## Computed bulk modulus and mean nearest-neighbour distance in crystals of space group Cmmm

Here are the bulk modulus and mean nearest-neighbour distance I got for 9 crystals of space group Cmmm. All values were calculated in MACE with MACE-MPA-0.

```
crystal   bulk modulus (GPa)  mean nearest-neighbour distance (Å)
TaRu3O8                  211                                1.989
NbRu3O8                  220                                1.989
ScNbO4                   173                                2.027
YCo3Ni2                  142                                2.464
Fe4Co3Pd                 193                                2.484
MnCo2Ni5                 189                                2.491
Co3Ru                    212                                2.554
Co3Pd                    185                                2.578
NbWSi4                   248                                2.637
```

TaRu3O8 and Co3Ru had nearly the same bulk modulus (211 GPa and 212 GPa) but clearly different mean nearest-neighbour distance: 1.989 Å against 2.554 Å. I could not see any clear link between the bulk modulus and the mean nearest-neighbour distance in these results.